# Results for sheets that contain sulfur: electron affinity, ionisation energy and band gap

Calculations with HSE06@PBE, carried out in GPAW 26.7.0, provided the electron affinity, ionisation energy and band gap of the 10 sheets that contain sulfur given in the table. Prior to these calculations, all structures had been relaxed with r2SCAN.

| crystal | electron affinity (eV) | ionisation energy (eV) | band gap (eV) |
|---|---|---|---|
| Zr3Se2S4 | 4.70 | 6.67 | 1.97 |
| NbS2I2 | 3.46 | 5.83 | 2.37 |
| Zr2SeS3 | 4.78 | 6.62 | 1.85 |
| NbS2Cl2 | 3.38 | 6.02 | 2.64 |
| NbS2Br2 | 3.42 | 5.98 | 2.56 |
| Zr2Se3S | 4.71 | 6.22 | 1.51 |
| Zr3TeSeS4 | 4.66 | 6.29 | 1.63 |
| Al3TeSeS | 3.57 | 6.11 | 2.54 |
| Al4Se3S | 3.61 | 6.31 | 2.70 |
| Hf3TeSeS4 | 4.57 | 6.22 | 1.65 |

Where the electron affinity is larger, the band gap is mostly smaller. One deviation from the trend is found when Zr3Se2S4 is compared with Hf3TeSeS4: with a larger electron affinity (4.70 eV against 4.57 eV), Zr3Se2S4 nevertheless has a band gap that is larger (1.97 eV against 1.65 eV).